We ran MACE-MPA-0 calculations in MACE 0.3.16 for 9 crystals of the CdI2 type that contain platinum. The table shows the resulting lattice parameter c and density.

```
crystal,c (Å),density (g/cm³)
PtTe2,5.450,9.5
Al2Pt,6.151,8.7
Ni2Pt,6.274,13.4
Co2Pt,6.330,13.4
Cu2Pt,6.385,13.2
Fe2Pt,6.468,12.4
PtRu2,6.737,15.1
Pd2Pt,6.889,14.6
Ag2Pt,7.249,13.5
```

Ag2Pt has the largest lattice parameter c in the table, with 7.249 Å. PtTe2 has the smallest lattice parameter c, with 5.450 Å. Crystals with a higher density tend to have a larger lattice parameter c as well. Compare Ni2Pt (density 13.4 g/cm³, lattice parameter c 6.274 Å) with Fe2Pt (density 12.4 g/cm³, lattice parameter c 6.468 Å). Ni2Pt has the higher density, yet the smaller lattice parameter c.